Crystals of space group R-3m: degree of spin polarisation near the Fermi level and density of states near the Fermi level

In the following table, 10 crystals of space group R-3m are compared by their degree of spin polarisation near the Fermi level and density of states near the Fermi level. These values come from calculations with r2SCAN in VASP. For the relaxation of the crystal structures, PBEsol was used, a different method from the one behind these values.

| crystal | degree of spin polarisation (%) | DOS within 0.2 eV of the Fermi level (states/eV per atom) |
|---|---|---|
| CoIr | 32.0 | 1.18 |
| CoNiPt4Ru2 | 18.0 | 1.10 |
| NiAg | 61.6 | 0.88 |
| Mn3Fe4 | 53.5 | 0.88 |
| Ni3Ag2 | 65.4 | 0.83 |
| Nb2FePt3 | 5.6 | 0.73 |
| In2Fe4Co | 40.9 | 0.58 |
| LiNiO2 | 100.0 | 0.52 |
| MnGa2Pt4Re | 2.9 | 0.46 |
| Co3Ge2S2 | 90.0 | 0.30 |

In this table, there is no clear relation between the degree of spin polarisation near the Fermi level and the density of states near the Fermi level. If the table is split, the 3 crystals that contain platinum give a mean degree of spin polarisation near the Fermi level of 8.8 %, and the remaining crystals give 63.3 %. Looking at the degree of spin polarisation near the Fermi level, the two ends of the range are LiNiO2 with 100.0 % and MnGa2Pt4Re with 2.9 %.